# Results: density and effective electron mass of crystals of space group C2/m

Below are the density and effective electron mass of 8 crystals of space group C2/m. Every value was computed with LAK using VASP.

| crystal | density (g/cm³) | electron mass (mₑ) |
|---|---|---|
| Mg2Sb2O7 | 4.4 | 0.36 |
| Mg2Bi2O7 | 5.8 | 0.23 |
| ZrHf3O8 | 8.2 | 0.87 |
| HfTiSn2O8 | 6.8 | 0.72 |
| Sr2BiSbO6 | 6.6 | 0.45 |
| Pb2SO5 | 6.9 | 0.59 |
| La2LuAlO6 | 7.3 | 1.03 |
| SiGe3O8 | 5.7 | 0.31 |

Crystals with a larger effective electron mass mostly show a higher density as well, with some exceptions. Comparing Mg2Sb2O7 and Mg2Bi2O7 shows an exception. The effective electron mass is larger for Mg2Sb2O7 (0.36 mₑ) than for Mg2Bi2O7 (0.23 mₑ). The density, however, is lower for Mg2Sb2O7 (4.4 g/cm³) than for Mg2Bi2O7 (5.8 g/cm³).